**Calculated c-axis lattice thermal conductivity at 300 K and density of crystals of three elements**

In the table that follows, 17 crystals of three elements are listed together with their c-axis lattice thermal conductivity at 300 K and density, as calculated with PET-MAD-S 1.6+D3(BJ) in UPET.

| crystal | c-axis lattice thermal conductivity at 300 K (W/(m K)) | density (g/cm³) |
|---|---|---|
| GaInO3 (P6_3/mmc) | 21.1 | 6.770 |
| InCuO2 (P6_3/mmc) | 20.2 | 6.467 |
| BiTeCl (P6_3mc) | 0.8 | 6.276 |
| MgZnO2 (P4/mmm) | 16.7 | 5.378 |
| AlGa2Sb3 (I-4m2) | 31.1 | 5.138 |
| B3AsN2 (I-4m2) | 31.5 | 4.708 |
| NaZnAs (P4/nmm) | 2.0 | 4.665 |
| BaMg2Sb2 (P-3m1) | 6.6 | 4.481 |
| BaMg2As2 (P-3m1) | 5.7 | 4.199 |
| Al3Sb2P (I-4m2) | 24.3 | 3.805 |
| Al2SbP (P-4m2) | 35.6 | 3.525 |
| LiAlO2 (R-3m) | 12.5 | 3.501 |
| Cs2PdCl4 (P4/mmm) | 0.9 | 3.378 |
| BaMg2P2 (P-3m1) | 6.2 | 3.338 |
| NiSi3P4 (I-42m) | 24.8 | 3.261 |
| MgCO3 (R-3c) | 18.5 | 3.050 |
| K2PdCl4 (P4/mmm) | 1.0 | 2.761 |

- The values of the c-axis lattice thermal conductivity at 300 K extend from 0.8 W/(m K), obtained for BiTeCl, up to 35.6 W/(m K), obtained for Al2SbP.
- For these crystals, knowledge of the density gives no clear indication of the c-axis lattice thermal conductivity at 300 K.
- The 3 crystals that contain chlorine have a mean c-axis lattice thermal conductivity at 300 K of 0.9 W/(m K), while the mean for the remaining crystals is 18.3 W/(m K).